We calculate density and effective electron mass for 16 crystals that contain selenium with PBEsol, running VASP, and list the results below.

```
crystal             density (g/cm³)  electron mass (mₑ)
CsSe3Cl (R3m)                   3.2                 2.4
K3NbSe4 (R3c)                   3.5                 1.0
MgZn2SeS2 (I-4m2)               3.9                 0.2
Rb2GeSe3 (C2/m)                 3.9                 0.9
LiPSe2 (Cc)                     4.0                 0.4
ZrSnSe2S2 (P-4)                 4.1                 0.7
TiSnSe4O12 (P-1)                4.3                 2.3
MgCd4SeS4 (R3m)                 4.5                 0.1
MgSe2 (Pa-3)                    4.6                 0.6
CaCu2SnSe4 (I-42m)              4.9                 0.1
Cd5Se2S3 (R3m)                  5.2                 0.1
BaSeO (Cc)                      5.3                 0.5
ZnIn2Se4 (Ama2)                 5.5                 0.1
ZnCd3TeSe3 (Amm2)               5.7                 0.1
AlIn3Hg2Se8 (C2)                6.0                 0.1
MgZn3Hg2Se6 (P1)                6.1                 0.1
```

The density spans from 3.2 g/cm³ for CsSe3Cl to 6.1 g/cm³ for MgZn3Hg2Se6. We see a general tendency for a larger effective electron mass to go with a lower density. BaSeO and MgCd4SeS4 do not fit the tendency. With the larger effective electron mass (0.5 mₑ against 0.1 mₑ), BaSeO still has the higher density (5.3 g/cm³ against 4.5 g/cm³).